PBE calculations in FLEUR supply the band gaps for the 8 crystals that contain magnesium of this table. All structures come from an earlier relaxation with PBEsol. The column of mean atomic mass is taken from the formula of each crystal.

<table>
<tr><th>crystal</th><th>structure</th><th>mean atomic mass (u)</th><th>band gap (eV)</th></tr>
<tr><td>Mg2ZnCdO4</td><td>P4mm</td><td>36.3</td><td>0.699</td></tr>
<tr><td>MgZnCdS3</td><td>P3m1</td><td>49.7</td><td>1.821</td></tr>
<tr><td>Mg6TeSeO12</td><td>R-3</td><td>27.2</td><td>2.701</td></tr>
<tr><td>MgAlSi</td><td>P4/nmm</td><td>26.5</td><td>0.000</td></tr>
<tr><td>MgAg2</td><td>P6_3/mmc</td><td>80.0</td><td>0.000</td></tr>
<tr><td>LiMg</td><td>CsCl type</td><td>15.6</td><td>0.000</td></tr>
<tr><td>MgZnHg2Te4</td><td>Pmm2</td><td>125.2</td><td>0.308</td></tr>
<tr><td>MgCdTe2</td><td>P4/mmm</td><td>98.0</td><td>0.000</td></tr>
</table>

The mean atomic mass and the band gap vary here without a clear connection. The calculations do not establish that each of these crystals can be made, and some exist only on paper.